The table below lists the refractive index and elastic constant C33 of 19 crystals of space group P-3m1, calculated with PBE in VASP.

| crystal | long-wavelength refractive index | C33 (GPa) |
|---|---|---|
| YScAl2O6 | 1.992 | 281 |
| ScAl2GaO6 | 1.990 | 320 |
| Sc2InN3 | 3.088 | 365 |
| CaMg2N2 | 2.410 | 168 |
| YGa2N3 | 3.142 | 367 |
| Sc2GaInO6 | 2.190 | 246 |
| AlGaCu2O4 | 2.375 | 486 |
| CaMg2Sb2 | 3.267 | 67 |
| CsKI2 | 1.664 | 18 |
| LaYGa2O6 | 2.089 | 216 |
| AlGaAg2O4 | 2.438 | 412 |
| KAu3O2 | 2.145 | 10 |
| Y2InN3 | 3.016 | 296 |
| Mg2GeO4 | 1.774 | 310 |
| YAl2N3 | 2.761 | 476 |
| LaScAl2O6 | 2.044 | 265 |
| ScAl2InO6 | 2.004 | 296 |
| NaAu3O2 | 2.380 | 15 |
| BaMg2As2 | 3.051 | 88 |

In this set of crystals, the elastic constant C33 does not follow the refractive index in any clear way. With almost equal refractive index, 3.016 for Y2InN3 and 3.051 for BaMg2As2, the two differ clearly in elastic constant C33: 296 GPa against 88 GPa. Split by whether they contain oxygen, the crystals give mean values of refractive index of 2.129 for the 11 that do and 2.800 for those that do not. At 3.267, the refractive index of CaMg2Sb2 is the highest in the table, while CsKI2 has the lowest, 1.664.